For 12 crystals of space group Cmm2 I ran PBE calculations in VASP. The table gives the resulting mean nearest-neighbour distance and density. The mean atomic mass is not computed. I derived it from the formula.

| crystal | mean nearest-neighbour distance (Å) | mean atomic mass (u) | density (g/cm³) |
|---|---|---|---|
| TiGeSn2O8 | 1.9690 | 40.5 | 5.88 |
| Zn2Hg3Pb3Se8 | 2.6426 | 124.1 | 6.40 |
| Si7Sn | 2.4007 | 39.4 | 2.80 |
| Zr3NbGe2C2 | 2.2156 | 67.0 | 5.46 |
| Zn2Cd3Hg3Se8 | 2.5773 | 106.3 | 6.20 |
| Zr2TiSiO8 | 1.9109 | 32.2 | 4.80 |
| Zn6Cd2Te2SeS5 | 2.4545 | 69.5 | 4.76 |
| ReMo | 2.7084 | 141.1 | 15.21 |
| HfGeSn2O8 | 2.0000 | 51.4 | 7.15 |
| Ni3Rh5 | 2.5856 | 86.3 | 11.03 |
| Ta2WMoSi8 | 2.6448 | 72.2 | 8.45 |
| ZrGeSn2O8 | 2.0022 | 44.1 | 6.08 |

- A higher mean atomic mass tends to go with a higher density, though not in every case.
- Compare Zn6Cd2Te2SeS5 and TiGeSn2O8. The mean atomic mass of Zn6Cd2Te2SeS5 is higher (69.5 u against 40.5 u), but its density, 4.76 g/cm³, is lower than that of TiGeSn2O8, 5.88 g/cm³.
- Zn6Cd2Te2SeS5 is less dense than TiGeSn2O8 even though its atoms are heavier. They take up more room: 24.23 Å³ per atom against 11.43 Å³. Since density is mean atomic mass over volume per atom, that accounts for the difference.
- Along the group series TiGeSn2O8 5.88 g/cm³, ZrGeSn2O8 6.08 g/cm³, HfGeSn2O8 7.15 g/cm³, the density grows without a break.

With PBE, calculated volumes usually exceed measured ones slightly, which makes densities slightly too low.